## Films with (100) faces that contain arsenic compared by minimum direct gap, ionisation energy, surface energy and mean nearest-neighbour distance

The minimum direct gap, ionisation energy, surface energy and mean nearest-neighbour distance listed here for 11 films with (100) faces that contain arsenic are calculated values (r2SCAN, VASP).

```
crystal          crystal structure   film  minimum direct gap (eV)  ionisation energy (eV)  surface energy (J/m²)  mean nearest-neighbour distance (Å)
Al2BAsP2(100)                 Imm2  3.7 Å                     2.26                   5.978                  0.761                               2.0552
AlIn2SbAs2(100)               Imm2  4.3 Å                     1.62                   5.327                  0.476                               2.5394
In5Sb2As3(100)               I-4m2  4.4 Å                     1.19                   4.931                  0.422                               2.6556
Ga2AsN(100)                 Pmn2_1  5.4 Å                     1.53                   5.429                  0.811                               2.0422
AlGa2SbAs2(100)              I-4m2  4.1 Å                     1.36                   5.114                  0.554                               2.4310
Al2GaSb2As(100)               Imm2  6.4 Å                     0.74                   5.231                  0.677                               2.5206
Al2Ga3As5(100)               I-4m2  8.0 Å                     1.75                   5.376                  0.772                               2.4326
TaAs(100)                   I4_1md  3.5 Å                     0.24                   4.989                  1.704                               2.5198
Ga2InSbAs2(100)               Imm2  6.3 Å                     0.92                   4.981                  0.581                               2.5149
In2AsN(100)                 Pmn2_1  3.9 Å                     1.88                   5.326                  0.414                               2.1854
Ga5As3P2(100)                 Imm2  7.9 Å                     1.39                   5.359                  0.785                               2.3660
```

The minimum direct gap ranges from 0.24 eV for TaAs(100) to 2.26 eV for Al2BAsP2(100). Crystals with a higher ionisation energy tend to have a larger minimum direct gap. Not every pair fits. Although the ionisation energy of Ga2AsN(100) is higher than that of In2AsN(100) (5.429 eV, 5.326 eV), its minimum direct gap, 1.53 eV, is smaller than the 1.88 eV of In2AsN(100). The same deviation occurs for Al2GaSb2As(100) and In5Sb2As3(100). With 5.231 eV against 4.931 eV, Al2GaSb2As(100) has the higher ionisation energy, yet its minimum direct gap of 0.74 eV is smaller than the 1.19 eV of In5Sb2As3(100).